### Table of substitution energy and density of states near the Fermi level for silver-doped crystals

The table below lists the substitution energy and density of states near the Fermi level of 10 silver-doped crystals, all of which I calculated with PBEsol in VASP.

\begin{tabular}{lrrrr}
\hline
crystal & crystal structure & defect & substitution energy (eV) & DOS within 0.4 eV of the Fermi level (states/eV per atom) \\
\hline
Hg2Pt & P4/mmm & Ag-doped, cell of 24 atoms & 0.541 & 0.315 \\
LiHg3 & P6\_3/mmc & Ag-doped, +1.2\% biaxial strain in the (0001) plane, cell of 24 atoms & 1.191 & 0.275 \\
LaAu & Cmcm & Ag-doped, −0.5\% biaxial strain in the (001) plane, cell of 24 atoms & 1.126 & 0.841 \\
HfTiC & Cmmm & Ag-doped, cell of 24 atoms & 2.739 & 0.594 \\
W & bcc & Ag-doped, cell of 32 atoms & 2.412 & 0.484 \\
Al8CdCu3 & Cmmm & Ag-doped, cell of 24 atoms & 0.390 & 0.274 \\
LaGa3Cu & I4mm & Ag-doped, cell of 25 atoms & 0.275 & 0.321 \\
PtRu & R-3m & Ag-doped, +1\% biaxial strain in the (0001) plane, cell of 32 atoms & 0.326 & 1.251 \\
CuAuSn2 & P3m1 & Ag-doped, cell of 36 atoms & 0.201 & 0.327 \\
LiMg7 & P-6m2 & Ag-doped, cell of 24 atoms & -0.343 & 0.382 \\
\hline
\end{tabular}

Of the crystals listed, Ag-doped PtRu has the highest density of states near the Fermi level, 1.251 states/eV per atom, and Ag-doped Al8CdCu3 the lowest, 0.274 states/eV per atom. I find no clear connection between density of states near the Fermi level and substitution energy among these crystals. The 3 crystals that contain copper have a mean density of states near the Fermi level of 0.307 states/eV per atom. The others average 0.592 states/eV per atom.

The defect energies are for neutral defects, with atoms exchanged with the pure elements.